The table below lists the maximum zone-centre phonon frequency without LO shift and elastic constant C44 of 9 crystals with the half-Heusler structure, as calculated with r2SCAN in VASP.

```
crystal	max. phonon at Γ, no LO shift (cm⁻¹)	C44 (GPa)
CoPtSi	388.4	63.84
PtIrSi	367.4	67.38
LuNiP	246.2	47.53
HfNiSn	227.9	81.21
ScPdSb	215.7	60.58
MnPtSb	183.3	45.21
YNiBi	180.8	45.84
LuNiBi	176.6	52.63
YCdPd	146.7	13.57
```

A higher maximum zone-centre phonon frequency without LO shift is usually accompanied by a higher elastic constant C44 in this table. Not every crystal fits. CoPtSi has a higher maximum zone-centre phonon frequency without LO shift than HfNiSn (388.4 cm⁻¹ against 227.9 cm⁻¹), but a lower elastic constant C44 (63.84 GPa against 81.21 GPa). The elastic constant C44 ranges from 13.57 GPa for YCdPd to 81.21 GPa for HfNiSn.